None of the values in this table are measured. The density of states near the Fermi level and work function of these 10 films with (10-10) faces come from PBE calculations carried out in VASP.

```
crystal,crystal structure,film,DOS within 0.2 eV of the Fermi level (states/eV per atom),work function (eV)
Ni(10-10),hcp,17.2 Å,2.02,4.91
NiCuTe2(10-10),P-3m1,7.2 Å,0.91,4.69
YAuSn(10-10),–,"8 Å, Sn at the surface",0.52,4.48
NbReSi(10-10),P-62m,17.9 Å,0.56,4.44
AlCu(10-10),R-3m,4.0 Å,0.47,4.44
AuSn(10-10),–,"12 Å, Sn at the surface",0.53,4.24
Al2Si(10-10),CdI2 type,22.2 Å,0.40,4.19
NbC(10-10),P6_3/mmc,6.4 Å,0.60,3.89
NaHg2(10-10),–,"14 Å, Hg at the surface",0.39,3.83
NbN(10-10),–,"8 Å, Nb at the surface",0.47,3.63
```

You will see that work function and density of states near the Fermi level tend to rise together: where the work function is larger, the density of states near the Fermi level is mostly higher as well. AlCu(10-10) and NbC(10-10) run against this: AlCu(10-10) has the larger work function (4.44 eV against 3.89 eV), yet its density of states near the Fermi level is lower (0.47 states/eV per atom against 0.60 states/eV per atom). The highest density of states near the Fermi level in the table belongs to Ni(10-10), at 2.02 states/eV per atom, and the lowest to NaHg2(10-10), at 0.39 states/eV per atom.